The table covers 7 crystals of space group P3m1 that contain sulfur. Its columns give the bulk modulus, shear modulus and elastic constant C13, computed with PET-MAD-S 1.6 in UPET. Unlike the other values, the mean atomic mass is simply worked out from the formula.

| crystal | bulk modulus (GPa) | shear modulus (GPa) | C13 (GPa) | mean atomic mass (u) |
|---|---|---|---|---|
| Hg6TeSe2S3 | 48 | 14 | 34.3 | 132.1 |
| Hg4SeS3 | 52 | 13 | 37.8 | 122.2 |
| MgCd7Se2S6 | 57 | 15 | 41.9 | 72.6 |
| Cd4SeS3 | 57 | 15 | 42.3 | 78.1 |
| Zn2SeS | 67 | 32 | 38.1 | 60.4 |
| Zn4SeS3 | 71 | 33 | 41.0 | 54.6 |
| Zn6BeHgS8 | 74 | 32 | 45.4 | 53.6 |

The elastic constant C13 ranges from 34.3 GPa for Hg6TeSe2S3 to 45.4 GPa for Zn6BeHgS8. On the whole, a crystal with a higher bulk modulus also has a higher elastic constant C13. This is a tendency, not a law.

Compare Zn4SeS3 and Cd4SeS3. Zn4SeS3 has the higher bulk modulus, 71 GPa against 57 GPa. But its elastic constant C13, 41.0 GPa, is lower than the 42.3 GPa of Cd4SeS3. Here one element is replaced down its group: Zn4SeS3 41.0 GPa, Cd4SeS3 42.3 GPa, Hg4SeS3 37.8 GPa. The elastic constant C13 shows no steady rise or fall.

Calculations like these do not tell us whether every crystal here can be made. Some exist only on paper.